Mean nearest-neighbour distance and work function for films that contain aluminium

Below are the mean nearest-neighbour distance and work function of 15 films that contain aluminium. These were computed, not measured. We used PBE as run in the unnamed code.

| crystal | crystal structure | film | mean nearest-neighbour distance (Å) | work function (eV) |
|---|---|---|---|---|
| AlGa2P2N(010) | – | 12 Å, N at the surface | 2.15 | 4.933 |
| Al6CoNi3Ru2(010) | Cmmm | 6.2 Å | 2.48 | 4.826 |
| Al2Ni3Cu3(11-20) | R-3m | 10.2 Å | 2.44 | 4.799 |
| Al4Co2Cu3(100) | – | 9 Å, Co at the surface | 2.32 | 4.719 |
| Al5NiCu4(010) | Cm | 6.1 Å | 2.47 | 4.635 |
| Al2Ni3Sn(11-20) | – | 8 Å, Sn at the surface | 2.46 | 4.430 |
| AlNi(10-10) | R-3m | 7.1 Å | 2.38 | 4.355 |
| Al4Cu3(100) | C2/m | 17.4 Å | 2.59 | 4.276 |
| AlCuAg(100) | I4mm | 11.0 Å | 2.60 | 4.233 |
| TiTaAl8(110) | P2/m | 7.6 Å | 2.69 | 4.175 |
| MgAlAu2(10-10) | P6_3/mmc | 11.5 Å | 2.66 | 4.164 |
| TiAl4(11-20) | R-3m | 5.9 Å | 2.74 | 3.920 |
| TiTaAlC(10-10) | P-3m1 | 13.3 Å | 2.29 | 3.920 |
| Zr2Al(101) | I4/mcm | 4.2 Å | 2.83 | 3.835 |
| KEuAl2Au2(010) | Cm | 9.7 Å | 2.78 | 3.178 |

The work function was largest for AlGa2P2N(010) (4.933 eV) and smallest for KEuAl2Au2(010) (3.178 eV). We saw a tendency in the table. Where the work function was larger, the mean nearest-neighbour distance was mostly smaller. Compare Al6CoNi3Ru2(010) with TiTaAlC(10-10). The work function of Al6CoNi3Ru2(010) was 4.826 eV, that of TiTaAlC(10-10) was 3.920 eV. The mean nearest-neighbour distance came to 2.48 Å and 2.29 Å. So the mean nearest-neighbour distance of Al6CoNi3Ru2(010) was larger, against the tendency.